**Calculated formation energy, minimum optical phonon frequency and lattice parameter a for crystals of space group R3m that contain selenium**

The table below lists formation energy, minimum optical phonon frequency and lattice parameter a for 6 crystals of space group R3m that contain selenium. All values are calculated, using r2SCAN+D3(BJ) in GPAW.

<table>
<tr><th>crystal</th><th>formation energy (eV/atom)</th><th>min. optical phonon at Γ (cm⁻¹)</th><th>a (Å)</th></tr>
<tr><td>Ga2SeS</td><td>-0.75</td><td>67</td><td>3.6736</td></tr>
<tr><td>GaSe</td><td>-0.69</td><td>59</td><td>3.7563</td></tr>
<tr><td>Ga2TeSe</td><td>-0.53</td><td>53</td><td>3.9206</td></tr>
<tr><td>In2SeS</td><td>-0.71</td><td>44</td><td>3.9395</td></tr>
<tr><td>Al2SeS</td><td>-0.93</td><td>79</td><td>3.6544</td></tr>
<tr><td>GaInSe2</td><td>-0.65</td><td>49</td><td>3.8761</td></tr>
</table>

There is a rough inverse trend. A higher minimum optical phonon frequency mostly comes with a smaller lattice parameter a. Ga2TeSe and GaInSe2 go against this. Ga2TeSe has the higher minimum optical phonon frequency of the two (53 cm⁻¹ against 49 cm⁻¹), but its lattice parameter a is larger: 3.9206 Å against 3.8761 Å. Of all these crystals, Al2SeS has the highest minimum optical phonon frequency and In2SeS the lowest. The values are 79 cm⁻¹ and 44 cm⁻¹.